**Crystals of space group P-6m2: density of states near the Fermi level and formation energy**

Here are density of states near the Fermi level and formation energy for 11 crystals of space group P-6m2. None of these are measured. They were calculated with rVV10 in VASP 6.6.1. Mean atomic mass comes from the formula alone. No calculation is needed.

```
crystal	DOS within 0.2 eV of the Fermi level (states/eV per atom)	mean atomic mass (u)	formation energy (eV/atom)
InBN2	0.1	38.4	1.17
OsBrN	0.9	94.7	0.85
InB3N4	0.1	25.4	0.81
TcBrN	0.8	63.6	0.37
Ga2PN	0.1	46.1	0.33
HgGeSe2	0.3	107.8	0.04
Ga2IN	0.2	70.1	-0.06
CdGeSe2	0.5	85.7	-0.17
MoSnSe4	0.3	88.4	-0.22
TaCoTe2Se2	0.8	108.8	-0.36
TaNiTe2Se2	0.6	108.8	-0.38
```

Crystals with a higher density of states near the Fermi level mostly have a higher mean atomic mass as well. The tendency does not hold for TcBrN and HgGeSe2. The density of states near the Fermi level is 0.8 states/eV per atom for TcBrN and 0.3 states/eV per atom for HgGeSe2. The mean atomic mass is 63.6 u for TcBrN and 107.8 u for HgGeSe2, so lower for TcBrN.